# Calculated minimum direct gaps of crystals that contain gallium

The table below lists the minimum direct gaps of 8 crystals that contain gallium, as calculated with RPBE in GPAW. The crystal structures had been relaxed with PBEsol before these calculations. Unlike the other columns, the mean atomic mass was not calculated but derived from the formula. No statement on whether all of these crystals can be made follows from calculations of this kind, and some of them exist only on paper.

```
crystal      structure  mean atomic mass (u)  minimum direct gap (eV)
ScGaO3              Cm                  32.5                     3.27
LuGa3O6             Cm                  48.0                     2.44
GaAlP2             R3m                  39.7                     2.03
GaBiO3        P6_3/mmc                  65.3                     1.88
AlGaInN3          P2_1                  42.3                     1.80
Al3Ga5As4P4         Cm                  53.3                     1.62
Al2GaInAs3P         Pm                  61.8                     1.21
AlGa2Sb3          Imm2                  88.6                     0.67
```

For most entries, a higher mean atomic mass is accompanied by a smaller minimum direct gap. This does not hold for GaBiO3 and Al3Ga5As4P4. The mean atomic mass of GaBiO3 is higher (65.3 u against 53.3 u), but its minimum direct gap is larger (1.88 eV against 1.62 eV). The minimum direct gap ranges from 0.67 eV for AlGa2Sb3 to 3.27 eV for ScGaO3. Averaged over the 3 crystals that contain oxygen, the minimum direct gap is 2.53 eV, and averaged over the others, 1.47 eV.